### Maximum atomic spin moment and change in volume per atom for a set of point defects in crystals that contain chromium

We calculated the maximum atomic spin moment and change in volume per atom of 10 point defects in crystals that contain chromium with r2SCAN+rVV10 in the unnamed plane-wave code and give the results in the table.

```
crystal,crystal structure,defect,max. spin moment of an atom (μB),change in volume (%)
CrO3,Ama2,"Cl-doped, cell of 32 atoms",0.3,4.0
CrIn2TeO8,Cmmm,"Br-doped, cell of 24 atoms",2.3,5.3
CrIr3,Cu3Au type,"W-doped, cell of 32 atoms",2.4,0.7
Rb3Cr2Cl9,P6_3/mmc,"W-doped, cell of 28 atoms",2.6,0.6
CrCuS2,R3m,"Sn-doped, cell of 28 atoms",2.7,3.1
CrRh3,Cu3Au type,"Mo-doped, cell of 32 atoms",2.8,0.5
CrF2,P2_1/c,"Ag-doped, −1.2% biaxial strain in the (100) plane, cell of 36 atoms",3.1,0.6
MgCrF6,R-3,"Fe-doped, cell of 32 atoms",3.5,-0.2
CrCl3,R-3,"Mn-doped, cell of 32 atoms",3.7,0.4
MgMnCr4Se8,F-43m,"Co-doped, cell of 28 atoms",4.3,-0.5
```

As a tendency, the crystals with the larger maximum atomic spin moments are those with the smaller changes in volume per atom, with some exceptions. Compare Br-doped CrIn2TeO8 and Cl-doped CrO3: the maximum atomic spin moment is 2.3 μB for Br-doped CrIn2TeO8 and 0.3 μB for Cl-doped CrO3, while the change in volume per atom is 5.3 % and 4.0 %. So here the larger maximum atomic spin moment goes with the larger change in volume per atom. The maximum atomic spin moment is largest for Co-doped MgMnCr4Se8 (4.3 μB) and smallest for Cl-doped CrO3 (0.3 μB).